Using SIESTA and the LDA method, we computed the maximum atomic spin moment and maximum gap near the Fermi level for 13 point defects in crystals that contain sulfur, and the table gathers them in one place. The atomic positions and cell shapes come from an earlier relaxation with PBEsol, a different method from the one used for the values themselves.

| crystal | crystal structure | defect | max. spin moment of an atom (μB) | max. gap near the Fermi level (eV) |
|---|---|---|---|---|
| Zn3Cd3SeS5 | P3m1 | Cd vacancy (site 1 of 3), cell of 35 atoms | 0.00 | 1.15 |
| Zn3SeS2 | R3m | Zn vacancy (site 1 of 6), cell of 35 atoms | 0.01 | 1.60 |
| CdSO4 | Pmn2_1 | Cd vacancy, cell of 23 atoms | 0.33 | 3.38 |
| Zn4CdSe4S | R3m | Sb-doped, cell of 30 atoms | 0.46 | 0.88 |
| Zn2SeS | R3m | Bi-doped, cell of 28 atoms | 0.50 | 1.50 |
| MgZn3S4 | Pm | As-doped, cell of 32 atoms | 0.50 | 1.98 |
| CaS | rock salt | 12.5% P | 0.56 | 1.42 |
| MgSO4 | Pnma | 6.25% N | 0.63 | 4.46 |
| Pt3Se5S | – | N-doped, sheet, cell of 36 atoms | 0.68 | 0.64 |
| TiSeS | – | 8.33% Fe, sheet | 1.35 | 0.24 |
| MgMnS3 | R-3 | Cr-doped, cell of 30 atoms | 2.49 | 0.33 |
| CrCuSO | Pm | O vacancy (site 1 of 2), cell of 31 atoms | 2.59 | 0.41 |
| MnZnS2 | P3m1 | Sn-doped, cell of 36 atoms | 4.45 | 0.24 |

If we separate the 3 crystals that contain oxygen from the rest, the mean maximum gap near the Fermi level comes to 2.75 eV for that group and 1.00 eV for the others. The maximum gap near the Fermi level and the maximum atomic spin moment are broadly linked in an inverse way, in that crystals with a larger maximum gap near the Fermi level mostly show a smaller maximum atomic spin moment. One exception is MgSO4 with 6.25% N. Its maximum gap near the Fermi level of 4.46 eV is larger than the 1.15 eV of the Cd vacancy in Zn3Cd3SeS5, but its maximum atomic spin moment, at 0.63 μB, is larger than that of the Cd vacancy in Zn3Cd3SeS5, at 0.00 μB.